# Point defects in crystals that contain silicon: calculated defect formation energy and gap between filled and empty levels

What follows is a table of 8 point defects in crystals that contain silicon with their defect formation energy and gap between filled and empty levels, each value calculated with PBE in SIESTA 5.4.2.

| crystal | crystal structure | defect | defect formation energy (eV) | gap between filled and empty levels (eV) |
|---|---|---|---|---|
| Si3Ge | R-3m | Si vacancy (next to 4 Si), cell of 31 atoms | 3.1 | 0.000 |
| Si3Sn | P-4m2 | Si-on-Sn antisite, +1.6% biaxial strain in the (001) plane, cell of 32 atoms | 0.2 | 0.400 |
| Si7Ge3 | Cm | Ge-on-Si antisite (site 7 of 7), cell of 30 atoms | 0.0 | 0.671 |
| Si3Ge5 | Cm | Si-on-Ge antisite (site 4 of 10), cell of 32 atoms | −0.1 | 0.116 |
| SiGe2Sn | Cm | Sn-on-Ge antisite (site 2 of 4), cell of 32 atoms | 0.4 | 0.025 |
| Co4Si3Ge | R3 | Co vacancy (next to 6 Co, 1 Ge and 6 Si), cell of 31 atoms | 1.4 | 0.000 |
| Si3Ge3N8 | C2 | N vacancy (site 4 of 4), cell of 27 atoms | 3.0 | 0.000 |
| Si5Ge | P3m1 | Ge vacancy (site 2 of 2), cell of 47 atoms | 3.3 | 0.000 |

The gap between filled and empty levels and the defect formation energy broadly run against each other here, so that a larger gap between filled and empty levels usually comes with a lower defect formation energy. The Si-on-Sn antisite in Si3Sn and the Si-on-Ge antisite in Si3Ge5 go against the trend. With a gap between filled and empty levels of 0.400 eV, the Si-on-Sn antisite in Si3Sn lies above the Si-on-Ge antisite in Si3Ge5 at 0.116 eV, while its defect formation energy is higher, at 0.2 eV against −0.1 eV. All defects here are neutral, with energies given for atoms exchanged with the pure elements.